## Substitution energy and gap between filled and empty levels of germanium-doped crystals that contain silicon: calculated values

The following table covers 20 germanium-doped crystals that contain silicon. The substitution energy and gap between filled and empty levels given there were calculated in VASP with r2SCAN.

| crystal | crystal structure | defect | substitution energy (eV) | gap between filled and empty levels (eV) |
|---|---|---|---|---|
| ZnSiP2 | I-42d | Ge-doped, cell of 32 atoms | 0.48 | 1.6 |
| BaSi2 | P4_332 | Ge-doped, cell of 48 atoms | -0.20 | 0.2 |
| SrSiO3 | cubic perovskite | Ge-doped, cell of 40 atoms | 2.78 | 3.0 |
| BeSiN2 | Pna2_1 | Ge-doped, cell of 32 atoms | 2.67 | 5.8 |
| Si3Sn | P-3m1 | Ge-doped, cell of 32 atoms | -0.05 | 0.1 |
| Cu2HgSiTe4 | I-42m | Ge-doped, cell of 40 atoms | 0.02 | 0.2 |
| SiC | P6_3mc | Ge-doped, cell of 32 atoms | 1.42 | 2.6 |
| MgSiP2 | I-42d | Ge-doped, cell of 40 atoms | 2.04 | 0.7 |
| Sr3SiO | Pnma | Ge-doped, cell of 40 atoms | -0.55 | 0.6 |
| ZnCuAgSiTe4 | I-4 | Ge-doped, cell of 32 atoms | 0.03 | 0.2 |
| CdSiP2 | I-42d | Ge-doped, cell of 32 atoms | 0.50 | 1.6 |
| MgSiO3 | C2/c | Ge-doped, cell of 60 atoms | 3.64 | 5.2 |
| RuSi | P2_13 | Ge-doped, cell of 32 atoms | 0.86 | 0.3 |
| Li2SiO3 | Cmc2_1 | Ge-doped, cell of 36 atoms | 3.73 | 5.5 |
| SiSn | R3m | Ge-doped, cell of 30 atoms | -0.22 | 0.6 |
| CdSiAs2 | I-42d | Ge-doped, cell of 32 atoms | 1.33 | 0.1 |
| Si | diamond | Ge-doped, cell of 54 atoms | 0.05 | 0.8 |
| SrSi2 | P4_332 | Ge-doped, cell of 24 atoms | -0.12 | 0.0 |
| Hf3Si3N8 | C2 | Ge-doped, cell of 28 atoms | 1.77 | 2.2 |
| ZnAg2SiO4 | Pc | Ge-doped, cell of 32 atoms | 3.63 | 0.9 |

Of the crystals in the table, Ge-doped BeSiN2 has the largest gap between filled and empty levels, at 5.8 eV, and Ge-doped SrSi2 has the smallest gap between filled and empty levels, at 0.0 eV. Crystals with a higher substitution energy tend, on the whole, to have a larger gap between filled and empty levels as well. For Ge-doped CdSiAs2 and Ge-doped Sr3SiO the tendency is reversed. The substitution energy is 1.33 eV for Ge-doped CdSiAs2 and -0.55 eV for Ge-doped Sr3SiO, while the gap between filled and empty levels is 0.1 eV and 0.6 eV, so that the gap between filled and empty levels of Ge-doped CdSiAs2 is smaller despite its higher substitution energy. The tendency does not hold for Ge-doped ZnAg2SiO4 and Ge-doped SiC either. Of these two, Ge-doped ZnAg2SiO4 has the higher substitution energy (3.63 eV versus 1.42 eV), and yet its gap between filled and empty levels of 0.9 eV is smaller than that of Ge-doped SiC, which is 2.6 eV. Although the substitution energy of Ge-doped MgSiO3 and that of Ge-doped ZnAg2SiO4 are almost equal, at 3.64 eV and 3.63 eV, their gap between filled and empty levels differs clearly: 5.2 eV against 0.9 eV.

The defect energies are for neutral defects, with atoms exchanged with the pure elements.